The band gap and density of 7 crystals that contain phosphorus are given in the table below. None of these values is measured: each was calculated with PBEsol in GPAW.

```
crystal     structure  band gap (eV)  density (g/cm³)
AlBPN            P3m1           1.12            2.995
Al2In2As3P       Fmm2           0.87            4.542
K4CdAsP           R3m           0.76            2.461
In2CdGeP4       I-42m           0.70            4.716
CeIr2P2        P4/nmm           0.00           12.077
Hf4CoP         P4/mcc           0.00           12.739
Cd4Ge4As7P        R3m           0.00            5.333
```

On the whole, crystals with a larger band gap have a lower density, although the pattern is not perfect. AlBPN and K4CdAsP are a case where the tendency fails, since AlBPN has the larger band gap (1.12 eV compared with 0.76 eV) but a density that is higher (2.995 g/cm³ compared with 2.461 g/cm³).